Calculations with r2SCAN in VASP 6.6.1 supplied the cohesive energies shown below for 17 crystals with the zinc-blende structure. The geometries were taken from an earlier relaxation with AFQMC. Mean atomic masses are derived from the formulae, not from the calculations.

```
crystal  mean atomic mass (u)  cohesive energy (eV/atom)
AlAs                       51                        3.9
BeSe                       44                        4.1
BeO                        13                        6.3
PbTe                      167                        2.8
GaSb                       96                        2.9
GaAs                       72                        3.3
ZnS                        49                        3.2
SiC                        20                        6.4
CdTe                      120                        2.2
AlN                        20                        5.8
SiGe                       50                        4.3
GaP                        50                        3.6
CdS                        72                        2.8
GeC                        42                        5.4
MgSe                       52                        3.6
BeS                        21                        4.6
SnC                        65                        4.7
```

The cohesive energy ranges from 2.2 eV/atom for CdTe to 6.4 eV/atom for SiC. On the whole, the cohesive energy is lower where the mean atomic mass is higher. One exception is SnC: its mean atomic mass of 65 u is higher than the 49 u of ZnS, but its cohesive energy, 4.7 eV/atom, is higher than that of ZnS, 3.2 eV/atom. Among the entries, 3 crystals contain carbon. Their mean cohesive energy is 5.5 eV/atom, while that of the others is 3.8 eV/atom.